## Densities of states near the Fermi level of crystals that contain zirconium

The 16 crystals that contain zirconium in the table come with their densities of states near the Fermi level. These are SCAN results from VASP. All calculations start from structures relaxed with PBEsol. The mean atomic mass is not a calculated result. It follows from the formula.

```
crystal              mean atomic mass (u)  DOS within 0.2 eV of the Fermi level (states/eV per atom)
Ca2ZrRuO6 (Fm-3m)                      37                                                       0.58
ZrTiVN3 (I4mm)                         39                                                       0.52
ZrTiSi4 (Amm2)                         42                                                       0.21
ZrNbCl6 (Fm-3m)                        50                                                       0.65
ZrTi5 (P-6m2)                          55                                                       0.87
Ba2ZrRuO6 (Fm-3m)                      56                                                       0.72
ZrHfTiN3 (I4mm)                        60                                                       0.33
ZrHf2Ti2N5 (I4/mmm)                    61                                                       0.38
Zr3HfN4 (Pm-3m)                        64                                                       0.31
ZrTaNb2N4 (R-3m)                       64                                                       0.38
ZrV2 (cubic Laves)                     64                                                       1.81
Zr2AgC (P6_3/mmc)                      76                                                       0.78
ZrWN2 (P-6m2)                          76                                                       0.13
ZrMoSe5 (I4mm)                         83                                                       0.59
ZrHfSnSe6 (P3m1)                       96                                                       0.35
MgZr2Hf (Pmm2)                         96                                                       1.07
```

Sorting by density of states near the Fermi level does not bring any clear order into the mean atomic mass. The highest density of states near the Fermi level in the table belongs to ZrV2, at 1.81 states/eV per atom. The lowest belongs to ZrWN2, at 0.13 states/eV per atom.